I ran r2SCAN calculations in VASP for 18 crystals that contain barium, and the table collects their maximum atomic spin moment and band gap on the k-point mesh. The crystal structures were relaxed with PBE+U before these calculations. Zero stands for any gap under 0.1 eV.

| crystal | structure | max. spin moment of an atom (μB) | gap on the k-point mesh (eV) |
|---|---|---|---|
| Ba5Ta2V2O15 | P-3m1 | 0.00 | 1.39 |
| Ba3VRu2O9 | P6_3/mmc | 0.03 | 0.00 |
| BaNaNiF6 | P-31c | 1.00 | 0.00 |
| BaSrV3O9 | Cc | 1.00 | 0.75 |
| Ba2La2Ni4O11 | Cmmm | 1.10 | 0.00 |
| Ba2NiGe2O7 | P2_12_12 | 1.69 | 1.93 |
| BaSrNiF6 | Aea2 | 1.75 | 1.79 |
| BaV4O8 | C2/m | 1.77 | 0.00 |
| Ba2CrIrO6 | Fm-3m | 2.64 | 0.00 |
| Ba2CoMoO6 | Fm-3m | 2.70 | 0.00 |
| Ba3Mn2RuO9 | Cm | 3.55 | 0.78 |
| BaYMnO4 | Pnma | 3.55 | 1.61 |
| Ba2LaMnO5 | P2_1 | 3.57 | 1.38 |
| BaLa2Mn2O7 | Cmcm | 3.81 | 0.00 |
| Ba2MnTl2O6 | I4/mmm | 3.95 | 0.00 |
| Ba2FeRuO6 | P-3m1 | 4.04 | 0.99 |
| BaScMn4O7 | C2 | 4.26 | 0.11 |
| BaMnP2O7 | P-1 | 4.57 | 3.58 |

With almost equal maximum atomic spin moments, 1.75 μB for BaSrNiF6 and 1.77 μB for BaV4O8, the two still differ clearly in band gap on the k-point mesh: 1.79 eV against 0.00 eV. Band gap on the k-point mesh does not follow maximum atomic spin moment in any obvious way in these data.